For 10 crystals that contain zinc, the maximum zone-centre phonon frequency without LO shift, transverse speed of sound, lattice thermal conductivity at 300 K and formation energy were calculated with PET-OMAD-S+D3(BJ) using UPET, and the results are collected in the following table.

```
crystal	max. phonon at Γ, no LO shift (cm⁻¹)	transverse speed of sound (km/s)	lattice thermal conductivity at 300 K (W/(m K))	formation energy (eV/atom)
MgZnHgS3 (P3m1)	377.7	1.97	2	-0.842
Zn5Te2Se2S (R3m)	325.3	2.17	9	-0.498
MgZn5Te6 (Pmm2)	284.6	1.91	10	-0.380
MgZn5Se6 (Pmm2)	315.7	2.19	11	-0.691
Zn3Te2Se (Imm2)	228.2	2.04	12	-0.399
Zn2SiGeSb4 (I-4)	342.9	2.22	14	0.098
Zn2SiGeAs4 (I-4)	392.4	2.80	18	-0.096
MgZn5S6 (Pmm2)	387.3	2.72	19	-0.971
ZnBeS2 (Pmc2_1)	600.0	3.56	25	-1.010
Zn2SiGeP4 (I-4)	480.3	3.58	35	-0.232
```

- At one end of the range lies Zn2SiGeP4, with a transverse speed of sound of 3.58 km/s. At the other lies MgZn5Te6, with 1.91 km/s.
- A tendency can be seen for the lattice thermal conductivity at 300 K to be higher in crystals whose transverse speed of sound is higher.
- An exception to the tendency is found in MgZnHgS3 and MgZn5Te6, where the transverse speed of sound is higher for MgZnHgS3 (1.97 km/s versus 1.91 km/s) while the lattice thermal conductivity at 300 K of MgZnHgS3 is lower (2 W/(m K) versus 10 W/(m K)).
- The 3 crystals that contain tellurium have a mean transverse speed of sound of 2.04 km/s, the others one of 2.72 km/s.